### A table of surface energy and band gap for films with (001) faces that contain potassium

Using VASP 6.6.1 with r2SCAN, the surface energy and band gap were calculated for 6 films with (001) faces that contain potassium, and the table below gives the values.

```json
[
  {"crystal": "K(001)", "crystal structure": "bcc", "film": "15.6 Å", "surface energy (J/m²)": 0.123, "band gap (eV)": 0.0},
  {"crystal": "KHgSe(001)", "crystal structure": "C2/m", "film": "14.5 Å", "surface energy (J/m²)": 0.169, "band gap (eV)": 1.1},
  {"crystal": "KHgS(001)", "crystal structure": "C2/m", "film": "21.3 Å", "surface energy (J/m²)": 0.196, "band gap (eV)": 1.3},
  {"crystal": "KSbS2(001)", "crystal structure": "C2/c", "film": "5.8 Å", "surface energy (J/m²)": 0.153, "band gap (eV)": 1.7},
  {"crystal": "KNaTe(001)", "crystal structure": "Pnma", "film": "4.6 Å", "surface energy (J/m²)": 0.261, "band gap (eV)": 2.3},
  {"crystal": "KTcO4(001)", "crystal structure": "I4_1/a", "film": "12.6 Å", "surface energy (J/m²)": 0.199, "band gap (eV)": 3.7}
]
```

On the whole, a larger band gap goes with a higher surface energy in this table. Compared with KHgSe(001), KSbS2(001) has the larger band gap (1.7 eV against 1.1 eV). Even so, its surface energy is lower: 0.153 J/m² against 0.169 J/m².